## Calculated band gaps for a set of crystals of space group R3

Below are revPBE values of band gaps for 10 crystals of space group R3, obtained with FLEUR. Before these calculations, each structure was relaxed with PBEsol. The mean atomic mass requires no calculation beyond the formula.

| crystal | band gap (eV) | mean atomic mass (u) |
|---|---|---|
| ScFeBi2O6 | 1.011 | 61.5 |
| TiAl3O6 | 0.000 | 22.5 |
| ScGa2InO6 | 2.998 | 39.5 |
| ScAlIn2O6 | 3.005 | 39.8 |
| CdCuSn2O6 | 0.000 | 50.9 |
| Co3NiSi3Ge | 0.000 | 49.0 |
| Li2TaOsO6 | 0.000 | 48.1 |
| Fe3SbO6 | 0.000 | 38.5 |
| Y3AlO6 | 4.827 | 39.0 |
| LuAlIn2O6 | 2.595 | 52.8 |

Sorting by mean atomic mass reveals no consistent pattern in the band gap.